Worked example: effective electron mass and band gap of crystals that contain sulfur

Consider the 6 crystals that contain sulfur in the table below, whose effective electron mass and band gap have been obtained from revTPSS calculations run in VASP. Before these calculations, the structures were relaxed with PBE, a different method.

| crystal | structure | electron mass (mₑ) | band gap (eV) |
|---|---|---|---|
| Cd3TeSeS | Imm2 | 0.076 | 0.6 |
| LiInS2 | R3m | 0.195 | 0.9 |
| Sn4SeS7 | R3m | 0.430 | 1.1 |
| Pb6Se5S | Cm | 0.248 | 1.3 |
| Rb4SeS4 | P-43m | 1.792 | 1.5 |
| Li4SeS | R-3m | 0.383 | 3.1 |

If we order the crystals by band gap, the effective electron mass mostly increases along the list, so a larger band gap tends to come with a larger effective electron mass. Pb6Se5S and Sn4SeS7 go against this tendency. Pb6Se5S has the larger band gap (1.3 eV against 1.1 eV), yet its effective electron mass is smaller: 0.248 mₑ against 0.430 mₑ.